# Table of shear modulus, Debye temperature and longitudinal speed of sound for crystals that contain carbon

Here we collect the shear modulus, Debye temperature and longitudinal speed of sound of 6 crystals that contain carbon. The values come from calculations with rVV10, run in the unnamed plane-wave code.

```
crystal               shear modulus (GPa)  elastic Debye temperature (K)  longitudinal speed of sound (km/s)
Ag2C2SN2O (Pm)                          4                         128.49                                 2.4
ZnCdC2N4 (P-3m1)                       22                         330.86                                 5.5
CuH12C4N20Cl2 (P4nc)                   10                         340.79                                 4.2
ZnCdC2N4 (R-3m)                        22                         325.05                                 5.4
ThC (rock salt)                        73                         325.72                                 4.7
Cu2C2SN2O (Pm)                          5                         177.26                                 2.8
```

Crystals with a higher longitudinal speed of sound mostly have a higher shear modulus as well. ZnCdC2N4 (P-3m1) and ThC go against this trend. ZnCdC2N4 (P-3m1) has the higher longitudinal speed of sound of the two, 5.5 km/s against 4.7 km/s. Yet its shear modulus is lower: 22 GPa against 73 GPa. Of all crystals here, ThC has the highest shear modulus, with 73 GPa. At the other end is Ag2C2SN2O, with 4 GPa.